Table of volume per atom and band gap for crystals that contain lanthanum

For each of 10 crystals that contain lanthanum, the table gives volume per atom and band gap. The values come from calculations with RPBE, carried out in VASP 6.6.1.

| crystal | volume per atom (Å³) | band gap (eV) |
|---|---|---|
| LaLuAl2O6 (R32) | 10.917 | 4.9 |
| LaYAl2O6 (R32) | 11.052 | 4.6 |
| LaScAl2O6 (R32) | 10.775 | 3.7 |
| NaLaO2 (I4_1/amd) | 17.162 | 3.3 |
| LaLu2YO6 (P4/mmm) | 15.203 | 2.1 |
| LaFe2Si2 (I4/mmm) | 16.649 | 0.0 |
| LaZnAg (P-6m2) | 24.921 | 0.0 |
| LaFe2Ge2 (I4/mmm) | 17.851 | 0.0 |
| LaP (rock salt) | 28.321 | 0.0 |
| La3In (Cu3Au type) | 34.073 | 0.0 |

Of all entries, La3In has the largest volume per atom, 34.073 Å³, and LaScAl2O6 the smallest volume per atom, 10.775 Å³. A larger volume per atom mostly goes with a smaller band gap in this set. Against the trend, LaLuAl2O6, although its volume per atom (10.917 Å³) is larger than that of LaScAl2O6 (10.775 Å³), has a band gap of 4.9 eV, which is larger than the 3.7 eV of LaScAl2O6. For the 5 entries that contain oxygen, the mean volume per atom is 13.022 Å³, compared with 24.363 Å³ for all other entries.